Computed density and volume per atom of crystals of space group I4/mmm that contain gallium

Using GPAW with r2SCAN, we calculated the density and volume per atom of 8 crystals of space group I4/mmm that contain gallium, and the results are collected in the table.

| crystal | density (g/cm³) | volume per atom (Å³) |
|---|---|---|
| Mn2Ga | 8.638 | 11.508 |
| GaCu2 | 8.622 | 12.635 |
| NbGa3 | 8.000 | 15.675 |
| TiGa5Cu2 | 7.545 | 14.405 |
| TiGa3 | 6.899 | 15.466 |
| Ga2Cu2Se3S | 6.291 | 17.668 |
| GaSe | 6.082 | 20.297 |
| Ga2Cu2SeS3 | 5.568 | 16.464 |

GaSe has the largest volume per atom in the table, at 20.297 Å³, and Mn2Ga the smallest, at 11.508 Å³. Crystals with a higher density mostly have a smaller volume per atom, though there are exceptions.

For NbGa3 (density 8.000 g/cm³, volume per atom 15.675 Å³) and TiGa5Cu2 (density 7.545 g/cm³, volume per atom 14.405 Å³), the tendency fails: the higher density belongs to NbGa3, yet its volume per atom is larger. NbGa3 is the denser of the two even though its volume per atom is larger. The reason is atomic mass: its atoms average 75.5 u, against 65.4 u for TiGa5Cu2. Density is mean atomic mass over volume per atom, so the heavier atoms outweigh the extra room.